Electron affinity and minimum direct gap of films with (11-20) faces that contain sulfur

We calculated the electron affinity and minimum direct gap of 10 films with (11-20) faces that contain sulfur with HSE06, using VASP, and the results are collected in the following table. These calculations were performed on structures relaxed earlier with PBE.

```json
[
  {"crystal": "ZnHg2SeS2(11-20)", "crystal structure": "P3m1", "film": "8.3 Å", "electron affinity (eV)": 4.425, "minimum direct gap (eV)": 1.81},
  {"crystal": "ZnAlInS4(11-20)", "crystal structure": "R3m", "film": "9.9 Å", "electron affinity (eV)": 4.095, "minimum direct gap (eV)": 2.29},
  {"crystal": "SnPbTeS(11-20)", "crystal structure": "R3m", "film": "6.6 Å", "electron affinity (eV)": 3.910, "minimum direct gap (eV)": 1.08},
  {"crystal": "NaBiS2(11-20)", "crystal structure": "R-3m", "film": "6.1 Å", "electron affinity (eV)": 3.903, "minimum direct gap (eV)": 1.01},
  {"crystal": "Cu3AuSO(11-20)", "crystal structure": "R3m", "film": "13.1 Å", "electron affinity (eV)": 3.777, "minimum direct gap (eV)": 2.18},
  {"crystal": "ZnCdSeS(11-20)", "crystal structure": "P3m1", "film": "8.2 Å", "electron affinity (eV)": 3.712, "minimum direct gap (eV)": 2.78},
  {"crystal": "Pb3SeS2(11-20)", "crystal structure": "P-3m1", "film": "8.6 Å", "electron affinity (eV)": 3.149, "minimum direct gap (eV)": 2.02},
  {"crystal": "Mg2SeS(11-20)", "crystal structure": "P3m1", "film": "8.3 Å", "electron affinity (eV)": 3.033, "minimum direct gap (eV)": 3.96},
  {"crystal": "Mg5Se2S3(11-20)", "crystal structure": "R3m", "film": "4.1 Å", "electron affinity (eV)": 2.983, "minimum direct gap (eV)": 3.92},
  {"crystal": "ScTlS2(11-20)", "crystal structure": "P6_3/mmc", "film": "9.5 Å", "electron affinity (eV)": 2.383, "minimum direct gap (eV)": 2.35}
]
```

Among the crystals considered, ZnHg2SeS2(11-20) has the largest electron affinity (4.425 eV) and ScTlS2(11-20) the smallest (2.383 eV). Crystals with a larger minimum direct gap tend to have a smaller electron affinity. One departure from the trend involves ZnHg2SeS2(11-20) and NaBiS2(11-20): ZnHg2SeS2(11-20) has the larger minimum direct gap of the two (1.81 eV versus 1.01 eV) but the larger electron affinity (4.425 eV versus 3.903 eV). Another departure concerns ZnAlInS4(11-20), whose minimum direct gap of 2.29 eV exceeds the 2.02 eV of Pb3SeS2(11-20), while its electron affinity of 4.095 eV is larger than the 3.149 eV obtained for Pb3SeS2(11-20). Separating the 3 crystals that contain zinc from the others gives mean values of the electron affinity of 4.077 eV and 3.305 eV, respectively.